**Computed density and volume per atom of crystals that contain tin**

The table lists the density and volume per atom of 12 crystals that contain tin, calculated at the CHGNet 0.3.0 level with the chgnet package. The mean atomic mass listed in the table is derived from the composition rather than from the calculations.

| crystal | density (g/cm³) | volume per atom (Å³) | mean atomic mass (u) |
|---|---|---|---|
| Ag3Sn (I4/mmm) | 9.4 | 19.492 | 110.6 |
| Sn5Se3S2 (R-3m) | 5.6 | 26.657 | 89.5 |
| Cu3Sn (P6_3/mmc) | 8.8 | 14.546 | 77.3 |
| Fe6SnAs (P-6m2) | 8.5 | 12.986 | 66.1 |
| Hf3SnO8 (P-43m) | 9.6 | 11.265 | 65.2 |
| BaSnO3 (cubic perovskite) | 6.9 | 14.687 | 60.8 |
| WSnO5 (Pmn2_1) | 6.2 | 14.591 | 54.6 |
| SnO2 (Pa-3) | 7.2 | 11.543 | 50.2 |
| Sr2TiSnO6 (R-3m) | 5.6 | 13.088 | 43.8 |
| Si7Sn (Amm2) | 2.9 | 22.221 | 39.4 |
| SnSiO4 (I4_1/amd) | 5.2 | 11.164 | 35.1 |
| Ca6SnO8 (Fm-3m) | 3.6 | 14.783 | 32.5 |

Of all entries, Hf3SnO8 shows the highest density, 9.6 g/cm³, whereas the density of Si7Sn, 2.9 g/cm³, is the lowest. A higher density is, for the most part, accompanied by a higher mean atomic mass. A counterexample is given by SnO2 and Sn5Se3S2. With a density of 7.2 g/cm³, SnO2 exceeds Sn5Se3S2 (5.6 g/cm³) in this respect, but its mean atomic mass, 50.2 u, is lower than the 89.5 u found for Sn5Se3S2. For Sn5Se3S2 the volume per atom is 26.657 Å³, whereas for SnO2 it is 11.543 Å³. This difference outweighs the heavier atoms of Sn5Se3S2, which is consequently the less dense crystal.